The table reports density and mean nearest-neighbour distance for 20 crystals that contain indium. These values were not measured but calculated, with PBEsol in the unnamed code. The mean atomic mass is not a result of the calculations but follows directly from the chemical formula.

| crystal | structure | mean atomic mass (u) | density (g/cm³) | mean nearest-neighbour distance (Å) |
|---|---|---|---|---|
| AlGa3In2N6 | P3m1 | 45.82 | 6.1 | 1.9585 |
| Al3InN4 | C2/m | 31.47 | 5.5 | 2.0374 |
| V4InAuSe8 | F-43m | 81.95 | 6.3 | 2.5150 |
| InCuTe2 | R3m | 108.39 | 6.1 | 2.6178 |
| Ga3InN4 | Cm | 47.50 | 6.4 | 1.9674 |
| In2CO | R-3m | 64.41 | 8.0 | 2.3491 |
| YSc2In2N5 | P1 | 47.85 | 6.4 | 2.2507 |
| Al2InSb2As | P3m1 | 81.20 | 4.7 | 2.6251 |
| LiInSn | half-Heusler | 80.16 | 6.0 | 2.7868 |
| GaInAg2TeSe3 | P1 | 95.60 | 5.9 | 2.5217 |
| GaInN2 | P4/mmm | 53.14 | 7.9 | 2.2331 |
| Al2GaInN4 | I-4 | 36.82 | 5.2 | 1.9341 |
| AlIn2SbAs2 | P3m1 | 88.04 | 5.1 | 2.6115 |
| Ga4In4Bi4SbAs3 | R3m | 120.04 | 6.5 | 2.6608 |
| MnInNiRh | Pmmm | 82.84 | 9.7 | 2.6548 |
| In2HgS4 | spinel | 79.78 | 5.8 | 2.5611 |
| Al2Ga5InN8 | P-42m | 39.34 | 5.6 | 1.9333 |
| TaNb2In | P2/c | 120.40 | 10.5 | 2.7907 |
| MgIn2O4 | spinel | 45.42 | 5.9 | 2.0756 |
| In2NiAg | C2/m | 99.05 | 8.5 | 2.6468 |

A broad positive relation between mean nearest-neighbour distance and mean atomic mass is seen: the crystals with a larger mean nearest-neighbour distance mostly show a higher mean atomic mass. Counter to the trend, LiInSn shows a mean atomic mass of 80.16 u, which is lower than the 108.39 u found for InCuTe2, even though LiInSn has the larger mean nearest-neighbour distance (2.7868 Å against 2.6178 Å). The mean atomic mass of Ga4In4Bi4SbAs3 is 120.04 u, that of MnInNiRh is 82.84 u, although their mean nearest-neighbour distances are close, at 2.6608 Å and 2.6548 Å. Values of the mean nearest-neighbour distance range from 1.9333 Å for Al2Ga5InN8 to 2.7907 Å for TaNb2In.